For this exercise we take 8 films that contain oxygen and tabulate their band gap, work function, mean nearest-neighbour distance and surface energy. Every value was calculated with r2SCAN+rVV10, using the unnamed code.

\begin{tabular}{lrrrrrr}
\hline
crystal & crystal structure & film & band gap (eV) & work function (eV) & mean nearest-neighbour distance (Å) & surface energy (J/m²) \\
\hline
LiGaCo2O4(010) & C2/m & 5.7 Å & 0.0 & 4.67 & 1.885 & 1.323 \\
SbO2(001) & C2/c & 9.2 Å & 0.0 & 5.28 & 1.955 & 1.587 \\
MoGeO2(11-20) & R-3m & 5.6 Å & 0.0 & 4.31 & 2.023 & 1.201 \\
Ag2O(10-11) & CdI2 type & 12.1 Å & 0.0 & 5.34 & 2.263 & 0.967 \\
MgZn2CdO4(010) & Amm2 & 12.0 Å & 0.0 & 5.45 & 1.938 & 2.759 \\
IrO2(100) & rutile & 4.5 Å & 0.0 & 6.06 & 1.929 & 2.526 \\
InMoO4(010) & Cmmm & 13.6 Å & 0.0 & 4.94 & 1.978 & 0.987 \\
Ba2CuO3(100) & Immm & 7.5 Å & 0.0 & 2.10 & 2.112 & 1.197 \\
\hline
\end{tabular}

Crystals with a higher surface energy tend, on the whole, to have a smaller mean nearest-neighbour distance. Compare MgZn2CdO4(010) with LiGaCo2O4(010). The surface energy of MgZn2CdO4(010) is higher (2.759 J/m² against 1.323 J/m²), while its mean nearest-neighbour distance is larger (1.938 Å against 1.885 Å). Looking down the mean nearest-neighbour distance column, the values run from 1.885 Å for LiGaCo2O4(010) up to 2.263 Å for Ag2O(10-11).